For 6 crystals that contain sulfur, the table gives band gap and elastic constant C44. Everything in it was computed with PBE in VASP 6.6.1. Mean atomic mass is just worked out from the formula, so it isn't a computed result like the other columns.

```
crystal      structure  mean atomic mass (u)  band gap (eV)  C44 (GPa)
NaNbS2        P6_3/mmc                  45.0            0.6       39.9
LiAgS     half-Heusler                  49.0            0.5       18.9
Cd5Te2S3         I-4m2                  91.3            0.4       20.6
PdS           P4_2/mmc                  69.2            0.0       14.4
Hg3TeS2          I-4m2                 132.2            0.0       15.9
AuPS4              I-4                  59.4            0.0       17.9
```

Going up in band gap, the elastic constant C44 mostly goes up as well: a larger band gap tends to come with a higher elastic constant C44. LiAgS doesn't fit that tendency. Its band gap is larger than that of Cd5Te2S3 (0.5 eV against 0.4 eV), yet its elastic constant C44 is lower (18.9 GPa against 20.6 GPa). At the top end for elastic constant C44 is NaNbS2 with 39.9 GPa. At the bottom is PdS with 14.4 GPa.